**Table of densities of states near the Fermi level for crystals that contain iridium**

Here are calculated densities of states near the Fermi level for 18 crystals that contain iridium. The calculations were done with WC in FLEUR. All structures come from an earlier relaxation with r2SCAN. The mean atomic mass column comes from the chemical formula alone.

| crystal | structure | mean atomic mass (u) | DOS within 0.2 eV of the Fermi level (states/eV per atom) |
|---|---|---|---|
| TiAl5Ir | P4/mmm | 54 | 0.4 |
| IrO2 | rutile | 75 | 0.5 |
| Al2CuIr | P4/mmm | 77 | 0.3 |
| Ti3Ir | Pm-3n | 84 | 1.4 |
| TiPtIr2Si4 | Pm | 92 | 0.5 |
| Ti5Ir3 | P4/mmm | 102 | 0.7 |
| BaIr2B2 | I4/mmm | 109 | 0.3 |
| Al4GaIr5 | P4/mmm | 114 | 0.4 |
| TiCuIrW | P4mm | 122 | 0.7 |
| CuIrWMo | Pmm2 | 134 | 0.7 |
| Ir2Si | P6_3/mmc | 138 | 0.5 |
| NbIr | P4/mmm | 143 | 0.8 |
| RhIr | Pmmm | 148 | 1.1 |
| YIr5 | P6/mmm | 175 | 1.3 |
| Pt6RhIr | P-6m2 | 183 | 1.9 |
| CeIr5 | P6/mmm | 184 | 1.2 |
| PtIr | R-3m | 194 | 1.3 |
| AuIr | CsCl type | 195 | 1.6 |

I see a general tendency for a higher mean atomic mass to go with a higher density of states near the Fermi level. Ir2Si does not fit the trend. Compared with Ti3Ir, its mean atomic mass is higher (138 u against 84 u), while its density of states near the Fermi level is lower (0.5 states/eV per atom against 1.4 states/eV per atom). A further case is BaIr2B2 compared with IrO2. Its mean atomic mass is higher (109 u versus 75 u), and still the density of states near the Fermi level comes out lower for BaIr2B2, at 0.3 states/eV per atom against 0.5 states/eV per atom for IrO2. The 3 crystals that contain aluminium have a mean density of states near the Fermi level of 0.4 states/eV per atom. The others average 1.0 states/eV per atom. I would not tell Pt6RhIr and CeIr5 apart by mean atomic mass (183 u and 184 u), but their density of states near the Fermi level values, 1.9 states/eV per atom and 1.2 states/eV per atom, differ clearly.